Crystals that contain scandium: calculated Poisson's ratio, formation energy and shear modulus

The Poisson's ratio, formation energy and shear modulus of 11 crystals that contain scandium are tabulated below. I obtained them from calculations with PET-OMat-S+D3(BJ), carried out in UPET 0.3.1. The mean atomic mass in the table is not a calculated result. It follows directly from the chemical formula.

\begin{tabular}{lrrrr}
\hline
crystal & Poisson's ratio & mean atomic mass (u) & formation energy (eV/atom) & shear modulus (GPa) \\
\hline
Sc4Te3S3 (Cm) & 0.25 & 65.9 & -1.54 & 22.78 \\
YScIn2N4 (Pmm2) & 0.26 & 52.4 & -0.93 & 96.80 \\
ScZnCdCuS4 (I-4) & 0.40 & 51.8 & -0.98 & 16.25 \\
Y2Sc2InN5 (R3m) & 0.24 & 45.3 & -1.56 & 114.96 \\
ScAlIn2N4 (P2/m) & 0.26 & 44.7 & -0.70 & 111.66 \\
YScAlInN4 (P2/m) & 0.26 & 41.5 & -1.23 & 108.99 \\
YScGaN3 (P3m1) & 0.32 & 40.9 & -1.34 & 75.09 \\
Sc5GaN6 (P-6m2) & 0.31 & 31.5 & -1.68 & 70.12 \\
ScAl2Ga2N5 (P-1) & 0.23 & 30.8 & -1.02 & 146.64 \\
ScAlGaN3 (Imm2) & 0.25 & 30.6 & -1.18 & 137.74 \\
ScN (P6\_3/mmc) & 0.30 & 29.5 & -1.98 & 74.82 \\
\hline
\end{tabular}

Sorting the table by Poisson's ratio puts most crystals in roughly the reverse order by shear modulus, so a higher Poisson's ratio usually means a lower shear modulus. An example against the trend: YScGaN3 has a higher Poisson's ratio than Sc4Te3S3, 0.32 compared with 0.25, and still a higher shear modulus, 75.09 GPa compared with 22.78 GPa. Of all entries, ScZnCdCuS4 shows the highest Poisson's ratio (0.40), while ScAl2Ga2N5 shows the lowest Poisson's ratio (0.23).